## Results for the maximum zone-centre phonon frequency without LO shift and Young's modulus of crystals of four elements

For 9 crystals of four elements, the maximum zone-centre phonon frequency without LO shift and Young's modulus were computed at the PET-OMAD-S level with UPET. The values are given in the table.

| crystal | max. phonon at Γ, no LO shift (cm⁻¹) | Young's modulus (GPa) |
|---|---|---|
| TiVWSi6 (P2) | 423.96 | 309.4 |
| Zn2Cd3Se2S3 (Cm) | 310.84 | 56.6 |
| ZnTl2GeSe4 (I-42m) | 270.59 | 37.3 |
| Mg2ZnCd4Se7 (R3m) | 305.71 | 40.2 |
| CuGePS (R3m) | 396.94 | 96.0 |
| Be5CdTe3S3 (P3m1) | 606.60 | 82.9 |
| HfPdWSi (Pmmm) | 298.67 | 212.8 |
| GaAuSnS4 (I-4) | 342.56 | 45.9 |
| ZrHf2C2N (P3m1) | 647.94 | 397.1 |

The calculations placed ZrHf2C2N at the top of the range in maximum zone-centre phonon frequency without LO shift, with 647.94 cm⁻¹, and ZnTl2GeSe4 at the bottom, with 270.59 cm⁻¹. The data showed a general tendency for the maximum zone-centre phonon frequency without LO shift to be higher where the Young's modulus was higher. Against this tendency, the Young's modulus of HfPdWSi (212.8 GPa) exceeded that of GaAuSnS4 (45.9 GPa), while the maximum zone-centre phonon frequency without LO shift of HfPdWSi, at 298.67 cm⁻¹, was lower than that of GaAuSnS4, at 342.56 cm⁻¹. The mean maximum zone-centre phonon frequency without LO shift was 295.71 cm⁻¹ among the 3 crystals that contain selenium and 452.78 cm⁻¹ among the others.